## Calculated longitudinal speed of sound and Young's modulus of crystals of three elements

Here we compare 10 crystals of three elements in terms of their longitudinal speed of sound and Young's modulus. The values were computed with HSE12s, using the unnamed code.

| crystal | longitudinal speed of sound (km/s) | Young's modulus (GPa) |
|---|---|---|
| YAgS2 (P-42_1m) | 4.802 | 86 |
| ScAgS2 (P-42_1m) | 5.112 | 91 |
| SrIrAs (P6_3/mmc) | 4.061 | 95 |
| Al3NiAg2 (P4/mmm) | 4.870 | 107 |
| Al2NiAg (Heusler) | 5.414 | 119 |
| Ti2Pb2O5 (P4/mmm) | 4.674 | 127 |
| LaZnSi (P6_3/mmc) | 5.344 | 148 |
| Al2NiCu (Heusler) | 6.364 | 181 |
| Sr2Ti2O5 (P4/mmm) | 7.035 | 190 |
| LiCo2Si (Heusler) | 7.785 | 361 |

The Young's modulus is highest for LiCo2Si (361 GPa) and lowest for YAgS2 (86 GPa). The Young's modulus and the longitudinal speed of sound broadly go together: where the Young's modulus is higher, the longitudinal speed of sound is usually higher as well. A counterexample is provided by Ti2Pb2O5 and ScAgS2. With a Young's modulus of 127 GPa, Ti2Pb2O5 lies above ScAgS2 at 91 GPa, but its longitudinal speed of sound, at 4.674 km/s, is lower than the 5.112 km/s found for ScAgS2. The 4 crystals that contain silver have a mean Young's modulus of 101 GPa, the others one of 184 GPa.